Computed band gap, reflectance at 589 nm, refractive index at 193 nm and extinction coefficient at 193 nm for crystals that contain calcium

The table below gives the band gap, reflectance at 589 nm, refractive index at 193 nm and extinction coefficient at 193 nm for 6 crystals that contain calcium, all of them calculated with TM in VASP.

\begin{tabular}{lrrrr}
\hline
crystal & band gap (eV) & reflectance at 589 nm (\%) & refractive index at 193 nm & extinction coefficient at 193 nm \\
\hline
CaH2 (fluorite) & 0.2 & 12.9 & 1.67 & 0.7 \\
Ca4H7F (P-43m) & 1.1 & 11.3 & 1.69 & 0.8 \\
Ca2ZrTiO6 (P4/mmm) & 1.8 & 17.7 & 2.07 & 1.7 \\
CaHF (half-Heusler) & 4.6 & 7.3 & 1.79 & 0.1 \\
Ca4H3F5 (P-43m) & 4.8 & 6.6 & 1.57 & 0.2 \\
CaF2 (fluorite) & 6.9 & 4.4 & 1.69 & 0.0 \\
\hline
\end{tabular}

I find the largest band gap for CaF2 (6.9 eV) and the smallest band gap for CaH2 (0.2 eV). I observe a general tendency for the reflectance at 589 nm to be lower in crystals whose band gap is larger, with some exceptions. The trend breaks down for Ca2ZrTiO6 relative to CaH2. Its band gap is larger, at 1.8 eV against 0.2 eV, but its reflectance at 589 nm is higher, at 17.7 % against 12.9 %.